Table of density, volume per atom and formation energy for crystals that contain gallium

This file holds density, volume per atom and formation energy for 13 crystals that contain gallium. The values come from PET-OMAD-S calculations run in UPET 0.3.1. Mean atomic mass comes from the chemical formula, not from the calculations.

```json
[
  {"crystal": "GaRu3Ge2", "structure": "P6_3/mmc", "density (g/cm³)": 8.77, "mean atomic mass (u)": 86.4, "volume per atom (Å³)": 16.347, "formation energy (eV/atom)": -0.0111},
  {"crystal": "AlGa2Bi3", "structure": "P-3m1", "density (g/cm³)": 8.69, "mean atomic mass (u)": 132.2, "volume per atom (Å³)": 25.268, "formation energy (eV/atom)": 0.1328},
  {"crystal": "GaTlSeS", "structure": "Fmmm", "density (g/cm³)": 6.61, "mean atomic mass (u)": 96.3, "volume per atom (Å³)": 24.204, "formation energy (eV/atom)": -0.5698},
  {"crystal": "Ga2In2SbAs3", "structure": "Amm2", "density (g/cm³)": 5.52, "mean atomic mass (u)": 89.5, "volume per atom (Å³)": 26.915, "formation energy (eV/atom)": -0.1801},
  {"crystal": "GaInSbP", "structure": "I-4m2", "density (g/cm³)": 5.22, "mean atomic mass (u)": 84.3, "volume per atom (Å³)": 26.828, "formation energy (eV/atom)": -0.1280},
  {"crystal": "ScAl2GaN4", "structure": "P4mm", "density (g/cm³)": 4.96, "mean atomic mass (u)": 28.1, "volume per atom (Å³)": 9.401, "formation energy (eV/atom)": -1.1842},
  {"crystal": "ScGa2B3N6", "structure": "P3m1", "density (g/cm³)": 4.66, "mean atomic mass (u)": 25.1, "volume per atom (Å³)": 8.934, "formation energy (eV/atom)": -0.6772},
  {"crystal": "Al3Ga3Sb2As4", "structure": "Pm", "density (g/cm³)": 4.66, "mean atomic mass (u)": 69.4, "volume per atom (Å³)": 24.767, "formation energy (eV/atom)": -0.2560},
  {"crystal": "Ga5SbP4", "structure": "I-4m2", "density (g/cm³)": 4.57, "mean atomic mass (u)": 59.4, "volume per atom (Å³)": 21.585, "formation energy (eV/atom)": -0.3145},
  {"crystal": "Sc6Al3GaN10", "structure": "Amm2", "density (g/cm³)": 4.53, "mean atomic mass (u)": 28.0, "volume per atom (Å³)": 10.267, "formation energy (eV/atom)": -1.5713},
  {"crystal": "Sc2GaN3", "structure": "Cm", "density (g/cm³)": 4.47, "mean atomic mass (u)": 33.6, "volume per atom (Å³)": 12.486, "formation energy (eV/atom)": -1.3926},
  {"crystal": "Ga3InP4", "structure": "R3m", "density (g/cm³)": 4.34, "mean atomic mass (u)": 56.0, "volume per atom (Å³)": 21.404, "formation energy (eV/atom)": -0.3283},
  {"crystal": "ScAl2GaN4", "structure": "P-42m", "density (g/cm³)": 4.02, "mean atomic mass (u)": 28.1, "volume per atom (Å³)": 11.601, "formation energy (eV/atom)": -1.2578}
]
```

Among these crystals, the density of GaRu3Ge2 is highest, at 8.77 g/cm³. The density of ScAl2GaN4 (P-42m) is lowest, at 4.02 g/cm³. The table shows a trend. Where the mean atomic mass is higher, the density is mostly higher. One exception is Ga3InP4. It has a higher mean atomic mass than ScGa2B3N6 (56.0 u against 25.1 u), but its density is lower (4.34 g/cm³ against 4.66 g/cm³). Ga3InP4 has heavier atoms than ScGa2B3N6, but a lower density. The atoms in Ga3InP4 are spread over more space: 21.404 Å³ per atom, compared with 8.934 Å³. That accounts for the difference. Ga5SbP4 and ScAl2GaN4 (P4mm) also break the trend. Mean atomic mass: 59.4 u for Ga5SbP4, 28.1 u for ScAl2GaN4 (P4mm). Density: 4.57 g/cm³ for Ga5SbP4, 4.96 g/cm³ for ScAl2GaN4 (P4mm). So Ga5SbP4 has the higher mean atomic mass but the lower density. Density is mean atomic mass divided by volume per atom. Ga5SbP4 has the heavier atoms. But its volume per atom is 21.585 Å³, while that of ScAl2GaN4 (P4mm) is 9.401 Å³. The extra room makes Ga5SbP4 the less dense crystal.